The table lists the elastic constant C44 and Poisson's ratio of 12 crystals of two elements, calculated with MEAM in LAMMPS. The calculations do not provide the mean atomic mass. It is obtained from the formula of each crystal.

```
crystal            mean atomic mass (u)  C44 (GPa)  Poisson's ratio
CoNi7 (Fm-3m)                        59      129.8            0.292
Mn3Fe5 (Im-3m)                       56      110.9            0.290
Fe4Ni (I4/mmm)                       56      110.8            0.327
Co7Ni (Fm-3m)                        59      108.1            0.308
Ti5Co11 (P4mm)                       55      102.6            0.334
Co2Ni (I4/mmm)                       59      101.8            0.308
AlN (zinc blende)                    20       98.2            0.372
TiNi (CsCl type)                     53       81.3            0.324
CoNi2 (CdI2 type)                    59       81.2            0.307
CuAg (R-3m)                          86       68.8            0.348
CoCu (P-3m1)                         61       51.5            0.335
LiMg7 (Im-3m)                        22       31.3            0.278
```

Across the table, the Poisson's ratio spans from 0.278 for LiMg7 up to 0.372 for AlN. The elastic constant C44 does not follow the Poisson's ratio in any clear way here.